## Results for crystals of space group F-43m: elastic constant C44, Drude plasma energy, elastic constant C12 and shear modulus

This table contains 11 crystals of space group F-43m together with their elastic constant C44, Drude plasma energy, elastic constant C12 and shear modulus. None of the values were taken from elsewhere, since I calculated all of them with PBEsol in GPAW 26.7.0.

```
crystal,C44 (GPa),Drude plasma energy (eV),C12 (GPa),shear modulus (GPa)
TaNbW2,67.4,8.05,187.8,80.5
Li2GaAu,58.7,7.70,61.9,31.5
Li2AlAg,52.0,7.61,47.0,30.7
Li2InAg,42.0,7.44,46.8,21.9
Li2GaPt,65.1,7.39,82.3,35.9
Li2AuSn,53.7,6.73,58.5,29.0
Li2AlRh,59.0,6.50,71.9,39.3
ZrTiIrMo,74.4,5.13,132.7,87.2
TiIrWMo,123.2,4.34,196.9,122.2
TiTaIrMo,103.5,4.00,147.3,123.0
TiVIrMo,101.2,3.14,143.8,122.3
```

At the top of the range for Drude plasma energy is TaNbW2 with 8.05 eV, and at the bottom is TiVIrMo with 3.14 eV. There is a rough trend in the table. The crystals with a higher Drude plasma energy usually have a lower shear modulus. For TaNbW2 and Li2AuSn, the relation is reversed. The Drude plasma energy of TaNbW2 is higher (8.05 eV against 6.73 eV), but its shear modulus is higher (80.5 GPa against 29.0 GPa). Averaged over the 4 crystals that contain molybdenum, the Drude plasma energy is 4.15 eV. For the remaining crystals the average is 7.35 eV. Not all of these crystals are necessarily possible to make, and calculations like mine cannot show which are. Some exist only on paper.